### Crystals that contain cadmium: band gap and effective electron mass

Calculated values of band gap and effective electron mass for 7 crystals that contain cadmium follow. Method: r2SCAN. Program: Quantum ESPRESSO 7.5. The crystal structures were relaxed beforehand with PBE. The formula, not the calculation, gives the mean atomic mass.

| crystal | structure | band gap (eV) | electron mass (mₑ) | mean atomic mass (u) |
|---|---|---|---|---|
| Cd2HgS3 | P3m1 | 0.54 | 0.071 | 87 |
| BaCd2P2 | P-3m1 | 0.95 | 0.152 | 85 |
| MnCdS2 | Cm | 1.77 | 0.227 | 58 |
| MgCd2S3 | P6_3mc | 1.93 | 0.190 | 58 |
| MgZn2CdS4 | P3m1 | 2.03 | 0.197 | 49 |
| RbCdF3 | cubic perovskite | 3.77 | 0.443 | 51 |
| BaCdF4 | P4/mmm | 4.34 | 0.521 | 54 |

BaCdF4 has the largest effective electron mass in the table (0.521 mₑ), Cd2HgS3 the smallest effective electron mass (0.071 mₑ). A larger band gap tends to go with a larger effective electron mass. The tendency fails for MgCd2S3 compared with MnCdS2: band gap 1.93 eV against 1.77 eV, yet effective electron mass 0.190 mₑ against 0.227 mₑ, so its effective electron mass is smaller despite its larger band gap. The effective electron mass averages 0.171 mₑ among the 4 crystals that contain sulfur and 0.372 mₑ among the others.